Table of volume per atom and density for crystals of space group P-43m

Calculated here with PBE in VASP 6.6.1: volume per atom and density of 16 crystals of space group P-43m, one row per crystal. The column for mean atomic mass is fixed by each formula and was not calculated.

\begin{tabular}{lrrr}
\hline
crystal & volume per atom (Å³) & mean atomic mass (u) & density (g/cm³) \\
\hline
Au4S & 20.6 & 163.99 & 13.2 \\
Bi4F & 29.7 & 170.98 & 9.6 \\
Cu4W & 17.0 & 87.60 & 8.5 \\
TiGe4 & 21.9 & 67.68 & 5.1 \\
Cu4Si3 & 15.8 & 48.35 & 5.1 \\
Be4Te3S & 20.5 & 56.36 & 4.6 \\
Mg3ZnTe4 & 33.2 & 81.09 & 4.1 \\
Y4I & 39.6 & 96.50 & 4.0 \\
GaO5 & 11.5 & 24.95 & 3.6 \\
FeBr4 & 36.1 & 75.09 & 3.5 \\
Al4Ga3 & 22.5 & 45.30 & 3.3 \\
SnP4 & 26.2 & 48.52 & 3.1 \\
Mg4BrO3 & 15.7 & 28.14 & 3.0 \\
Si7P & 19.9 & 28.45 & 2.4 \\
MgBe3S4 & 16.5 & 22.45 & 2.3 \\
Mg4Se & 26.6 & 35.24 & 2.2 \\
\hline
\end{tabular}

- Crystals with a higher mean atomic mass tend to have a higher density as well, though not in every case.
- An exception is FeBr4 against Cu4Si3. Its mean atomic mass is higher (75.09 u against 48.35 u), yet its density is lower (3.5 g/cm³ against 5.1 g/cm³).
- Density of FeBr4 is below that of Cu4Si3 in spite of heavier atoms, because each atom of FeBr4 occupies more volume, 36.1 Å³ versus 15.8 Å³.
- One more exception: Y4I has a higher mean atomic mass than TiGe4 (96.50 u against 67.68 u), and yet its density of 4.0 g/cm³ is lower than TiGe4's 5.1 g/cm³.
- Although the atoms of Y4I are heavier than those of TiGe4, Y4I is the less dense of the two. Its volume per atom of 39.6 Å³ against 21.9 Å³ accounts for this.
- At the top of the range sits Au4S, with a density of 13.2 g/cm³. Mg4Se is at the bottom with 2.2 g/cm³.